All values in the table are calculated results: the lattice parameter c, density and Young's modulus of 8 crystals of space group Cm, obtained with HSE06 in the unnamed plane-wave code.

```
crystal       c (Å)  density (g/cm³)  Young's modulus (GPa)
Zr4Si3Ge5     7.733            6.429                  223.1
BaSr3CaO5     8.162            4.998                  135.7
Zn3Be3TeSe5   6.784            4.920                   91.9
Al2B4Sb2As3P  6.352            4.652                  184.4
Mg2Cd2Te3S    7.727            4.543                   41.2
GaCdCuS3      6.809            4.511                   73.1
ZnGaCuS3      6.585            4.220                   91.8
Mg2Cd2TeS3    7.252            3.919                   48.6
```

Crystals with a higher density mostly also have a higher Young's modulus. This does not hold for Mg2Cd2Te3S and ZnGaCuS3, though: the density of Mg2Cd2Te3S is higher (4.543 g/cm³ compared with 4.220 g/cm³), yet its Young's modulus is lower than that of ZnGaCuS3 (41.2 GPa compared with 91.8 GPa). For the 4 crystals in the table that contain sulfur, the mean Young's modulus comes to 63.7 GPa. For all the others it is 158.8 GPa. The highest Young's modulus we found belongs to Zr4Si3Ge5, at 223.1 GPa. The lowest belongs to Mg2Cd2Te3S, at 41.2 GPa.